### Point defects in crystals that contain yttrium: change in volume per atom and maximum atomic spin moment

For 9 point defects in crystals that contain yttrium I calculated change in volume per atom and maximum atomic spin moment with PBEsol. The runs were done in VASP, and the results are in the table.

| crystal | crystal structure | defect | change in volume (%) | max. spin moment of an atom (μB) |
|---|---|---|---|---|
| LaYNb2O8 | C2 | 6.25% P | 4.9 | 0.25 |
| Y2Si2O7 | C2/m | In-doped, cell of 33 atoms | 4.4 | 0.31 |
| LaYO3 | P-3m1 | 16.7% Ba | 3.5 | 0.11 |
| YCo5 | P6/mmm | 6.67% Ni | 0.0 | 1.49 |
| LuYTa2O8 | P2 | Hf-doped, cell of 24 atoms | 0.0 | 0.17 |
| GdYPt2Bi2 | R3m | Lu-doped, cell of 24 atoms | −0.5 | 6.82 |
| Y2CoRu3 | R-3m | 12.5% Hf | −1.2 | 0.74 |
| TbYFe4 | F-43m | Hf-doped, cell of 24 atoms | −1.3 | 5.71 |
| Y2ScInO6 | R3 | 12.5% Zn | −1.4 | 0.11 |

The 5 crystals that contain oxygen have a mean maximum atomic spin moment of 0.19 μB, the rest a mean of 3.69 μB. Maximum atomic spin moment and change in volume per atom show no clear relation in this table.